## Calculated surface energy, work function and density of states near the Fermi level for films that contain titanium

The table covers 15 films that contain titanium. For each one it lists the surface energy, work function and density of states near the Fermi level, as calculated in VASP with PBEsol.

```
crystal          crystal structure    film  surface energy (J/m²)  work function (eV)  DOS within 0.2 eV of the Fermi level (states/eV per atom)
Zr2Ti3N5(001)                 C2/m  19.5 Å                   2.15                 2.3                                                        0.5
LiTiO2(001)               I4_1/amd   6.3 Å                   0.93                 2.4                                                        0.2
HfTi4N5(001)                  Immm  22.7 Å                   2.95                 3.1                                                        0.4
Ti2VCN2(010)                  Immm   8.3 Å                   1.52                 3.4                                                        0.4
Ti3Be2Ga(10-10)              P-3m1  11.0 Å                   2.27                 3.6                                                        1.1
Ti3Cr2N5(100)                 C2/m  17.0 Å                   2.70                 3.7                                                        0.4
TiC(10-10)                P6_3/mmc   9.3 Å                   1.99                 3.7                                                        0.2
Ti2WSi6(001)                  C222   6.5 Å                   2.21                 3.8                                                        0.9
Ti2TaWN2(110)                 P4mm   4.3 Å                   1.74                 3.9                                                        0.8
TiNbC2(11-20)                 R-3m   6.2 Å                   3.72                 4.0                                                        0.6
Ti4MoN5(100)                  C2/m   4.3 Å                   3.06                 4.0                                                        0.7
Ti3Ag(0001)               P6_3/mmc   4.8 Å                   1.86                 4.3                                                        1.8
TiAl4W(010)                   Amm2   3.8 Å                   1.97                 4.4                                                        0.9
TiNbMo2(010)                  Imm2   4.4 Å                   2.62                 4.4                                                        1.3
TiW4(010)                     Fmmm   4.5 Å                   3.25                 4.7                                                        1.5
```

A higher density of states near the Fermi level usually goes with a larger work function in this table. This is a tendency, and it has exceptions. Ti3Be2Ga(10-10) and TiNbC2(11-20) run against this: Ti3Be2Ga(10-10) has the higher density of states near the Fermi level (1.1 states/eV per atom against 0.6 states/eV per atom), yet its work function is smaller (3.6 eV against 4.0 eV). Here is a further case. Compare Zr2Ti3N5(001), whose density of states near the Fermi level is 0.5 states/eV per atom, with TiC(10-10), whose density of states near the Fermi level is 0.2 states/eV per atom. Although Zr2Ti3N5(001) has the higher density of states near the Fermi level, its work function of 2.3 eV is smaller than the 3.7 eV found for TiC(10-10). If we split the table, the 3 crystals that contain carbon average 0.4 states/eV per atom in density of states near the Fermi level, and the rest average 0.9 states/eV per atom.